Band gaps for crystals with the half-Heusler structure that contain silicon

The band gaps of 6 crystals with the half-Heusler structure that contain silicon were calculated with PW91 in Elk 10.4.9 and are listed below. The crystal structures were relaxed beforehand with PBE. No calculation is needed for the mean atomic mass, which follows from the formula.

| crystal | band gap (eV) | mean atomic mass (u) |
|---|---|---|
| GaCuSi | 0.00 | 54 |
| GaAgSi | 0.00 | 69 |
| TiPtSi | 0.88 | 90 |
| GaAuSi | 0.00 | 98 |
| ZrPtSi | 1.34 | 105 |
| HfPtSi | 1.27 | 134 |

Crystals with a higher mean atomic mass mostly have a larger band gap as well. This does not hold for GaAuSi and TiPtSi. The mean atomic mass of GaAuSi, 98 u, exceeds the 90 u of TiPtSi, but the band gap of GaAuSi is smaller: 0.00 eV against 0.88 eV.